### Calculated minimum direct gap, mean nearest-neighbour distance and ionisation energy of films that contain carbon

Below are 15 films that contain carbon with their minimum direct gap, mean nearest-neighbour distance and ionisation energy. All values are calculated, with r2SCAN in VASP 6.6.1.

| crystal | crystal structure | film | minimum direct gap (eV) | mean nearest-neighbour distance (Å) | ionisation energy (eV) |
|---|---|---|---|---|---|
| Si2GeC5(010) | Cm | 6.0 Å | 0.7 | 1.6281 | 5.29 |
| HfSi2C3(110) | Cmc2_1 | 14.9 Å | 0.7 | 1.9021 | 3.79 |
| MgAl2C2(10-11) | P-3m1 | 10.5 Å | 2.1 | 2.0719 | 3.66 |
| SrC2(110) | I4/mmm | 5.8 Å | 3.0 | 1.7642 | 4.85 |
| CsCSN(100) | Pnma | 7.9 Å | 4.8 | 1.7953 | 5.68 |
| MgC2(001) | I4/mmm | 14.1 Å | 2.7 | 1.5655 | 7.01 |
| Si3Ge2C(11-20) | P3m1 | 3.6 Å | 0.9 | 2.0661 | 5.15 |
| Ba2Li2CS(11-20) | P-6m2 | 8.3 Å | 0.3 | 2.4040 | 2.25 |
| BaCSNCl(010) | P2_1/m | 4.6 Å | 4.7 | 1.9476 | 6.70 |
| ZrSiC2(11-20) | R3m | 6.6 Å | 1.1 | 1.9231 | 3.61 |
| CaC2(010) | C2/c | 6.1 Å | 2.2 | 1.6639 | 5.14 |
| TaC(110) | zinc blende | 6.8 Å | 0.3 | 2.0273 | 4.33 |
| LiBC(11-20) | P6_3/mmc | 6.9 Å | 1.4 | 1.7281 | 4.61 |
| Rb2PtC2(11-20) | P-3m1 | 8.2 Å | 0.6 | 2.0891 | 2.30 |
| CO2(100) | P4_12_12 | 8.1 Å | 5.4 | 1.3065 | 8.72 |

In most pairs of crystals, the one with the larger minimum direct gap also has the higher ionisation energy. One deviation concerns MgAl2C2(10-11) and Si2GeC5(010): with 2.1 eV against 0.7 eV, MgAl2C2(10-11) has the larger minimum direct gap, yet its ionisation energy, 3.66 eV, is lower than the 5.29 eV of Si2GeC5(010). The ionisation energy of CO2(100), 8.72 eV, is the highest in the table, and that of Ba2Li2CS(11-20), 2.25 eV, is the lowest.